### Crystals that contain magnesium compared by maximum zone-centre phonon frequency without LO shift and band gap

For 11 crystals that contain magnesium, the maximum zone-centre phonon frequency without LO shift and band gap were calculated in VASP at the PBE level and are listed below. For band gaps, PBE usually underestimates the measured values.

| crystal | structure | max. phonon at Γ, no LO shift (cm⁻¹) | band gap (eV) |
|---|---|---|---|
| MgAl2O4 | Imma | 736.70 | 4.5 |
| MgZnCl4 | Cmmm | 317.66 | 3.3 |
| Mg2SeS | R3m | 364.55 | 2.6 |
| BaMgTi2O6 | Pmm2 | 790.10 | 2.6 |
| MgZn2O3 | P-3m1 | 542.07 | 1.7 |
| Mg2HfTiO6 | Fm-3m | 916.92 | 1.1 |
| NaMgAs | P4/nmm | 303.60 | 1.0 |
| Mg7Hf | Fm-3m | 262.30 | 0.0 |
| MgNi | CsCl type | 272.80 | 0.0 |
| Mg2Pt | antifluorite | 268.99 | 0.0 |
| MgAlAu | half-Heusler | 253.13 | 0.0 |

Of all entries, Mg2HfTiO6 has the highest maximum zone-centre phonon frequency without LO shift at 916.92 cm⁻¹, while MgAlAu has the lowest at 253.13 cm⁻¹. By and large, band gap increases along with maximum zone-centre phonon frequency without LO shift across these crystals. Against the tendency, Mg2HfTiO6 shows a higher maximum zone-centre phonon frequency without LO shift than MgZnCl4 (916.92 cm⁻¹ vs. 317.66 cm⁻¹), while its band gap is smaller (1.1 eV vs. 3.3 eV).